Density, mean nearest-neighbour distance and band gap of crystals of space group P-1

The values in this table were calculated, not taken from elsewhere: density, mean nearest-neighbour distance and band gap for 13 crystals of space group P-1, from PBEsol runs in SIESTA.

```json
[
  {"crystal": "ZrTiSi4", "density (g/cm³)": 4.56, "mean nearest-neighbour distance (Å)": 2.51, "band gap (eV)": 0.0},
  {"crystal": "AlCu", "density (g/cm³)": 5.46, "mean nearest-neighbour distance (Å)": 2.45, "band gap (eV)": 0.0},
  {"crystal": "WSe3", "density (g/cm³)": 7.84, "mean nearest-neighbour distance (Å)": 2.41, "band gap (eV)": 0.0},
  {"crystal": "NiPd2PtSi4", "density (g/cm³)": 8.54, "mean nearest-neighbour distance (Å)": 2.38, "band gap (eV)": 0.0},
  {"crystal": "Zr4TaNbW2C8", "density (g/cm³)": 9.90, "mean nearest-neighbour distance (Å)": 2.23, "band gap (eV)": 0.0},
  {"crystal": "HfTiTa4Nb2C8", "density (g/cm³)": 11.61, "mean nearest-neighbour distance (Å)": 2.21, "band gap (eV)": 0.0},
  {"crystal": "Zn2NiCuS8", "density (g/cm³)": 4.47, "mean nearest-neighbour distance (Å)": 2.19, "band gap (eV)": 0.0},
  {"crystal": "BeGaAgS3", "density (g/cm³)": 4.02, "mean nearest-neighbour distance (Å)": 2.18, "band gap (eV)": 2.0},
  {"crystal": "MgSn3O4", "density (g/cm³)": 5.28, "mean nearest-neighbour distance (Å)": 2.11, "band gap (eV)": 1.0},
  {"crystal": "Sr2CrN3", "density (g/cm³)": 4.87, "mean nearest-neighbour distance (Å)": 2.04, "band gap (eV)": 0.6},
  {"crystal": "HfSiGeSnO8", "density (g/cm³)": 6.86, "mean nearest-neighbour distance (Å)": 1.87, "band gap (eV)": 1.7},
  {"crystal": "WMoO6", "density (g/cm³)": 5.97, "mean nearest-neighbour distance (Å)": 1.79, "band gap (eV)": 1.6},
  {"crystal": "MgMoH2O5", "density (g/cm³)": 3.18, "mean nearest-neighbour distance (Å)": 1.55, "band gap (eV)": 3.8}
]
```

Crystals with a larger band gap mostly had a smaller mean nearest-neighbour distance. This did not hold for BeGaAgS3 compared with Sr2CrN3. With a larger band gap of 2.0 eV against 0.6 eV, BeGaAgS3 still had a larger mean nearest-neighbour distance, 2.18 Å against 2.04 Å. The mean nearest-neighbour distance ranged from 1.55 Å for MgMoH2O5 up to 2.51 Å for ZrTiSi4.

Calculations of this kind did not show whether all of these crystals can be made, and some of them exist only on paper.